# Calculated minimum optical phonon frequency and density of crystals that contain silver

For 14 crystals that contain silver, we calculated the minimum optical phonon frequency and density with HSE06, using the unnamed plane-wave code, and the results are collected in the table below.

| crystal | structure | min. optical phonon at Γ (cm⁻¹) | density (g/cm³) |
|---|---|---|---|
| AgPt | P4/nmm | 76.5 | 15.52 |
| Ag3Sn | Pmmn | 62.3 | 9.63 |
| Cu5Ag | P4/mmm | 78.2 | 9.06 |
| TiAlAg2 | P4/mmm | 85.8 | 7.18 |
| SrCuAgGe2 | I-4m2 | 61.5 | 6.61 |
| Al4Ni3Ag | P4/mmm | 102.7 | 6.34 |
| BaAgSeF | P4/nmm | 50.4 | 6.29 |
| InAgGeSe4 | I-4 | 46.9 | 5.37 |
| MgAg2GeSe4 | I-4 | 27.3 | 5.00 |
| LiAgB2O4 | I-4 | 127.6 | 4.91 |
| In2CuAgS4 | I-4 | 51.4 | 4.75 |
| Al5Ag | C2/m | 93.2 | 4.05 |
| LiCdAgSiS4 | I-4 | 51.6 | 3.71 |
| LiAl2AgS4 | I-4 | 70.2 | 2.99 |

Sorting the crystals by minimum optical phonon frequency brings no visible order to their density. For the 3 crystals that contain sulfur, the mean density comes to 3.82 g/cm³, against 7.27 g/cm³ for all others.